**Work function and layer spacing for a set of sheets that contain selenium**

This table collects calculated work function and layer spacing for 6 sheets that contain selenium. The calculations were carried out in VASP with r2SCAN+D3(BJ).

| crystal | form | work function (eV) | layer spacing (Å) |
|---|---|---|---|
| CuSe | 2 layers | 5.782 | 5.442 |
| VSe2 | 3 layers | 5.175 | 6.180 |
| Zr4Te5Se3 | 2 layers | 4.995 | 6.599 |
| TiSe2 | 5 layers | 5.462 | 6.058 |
| SrSbSe2F | 2 layers | 4.892 | 14.303 |
| NbW3Se4S4 | 2 layers | 5.705 | 6.305 |

- Broadly speaking, the layer spacing falls as the work function rises, though there are some exceptions.
- NbW3Se4S4 and VSe2 are a case where the tendency fails, since NbW3Se4S4 has the larger work function (5.705 eV compared with 5.175 eV) but a layer spacing that is larger (6.305 Å compared with 6.180 Å).
- Looking at the layer spacing, the two ends of the range are SrSbSe2F at 14.303 Å and CuSe at 5.442 Å.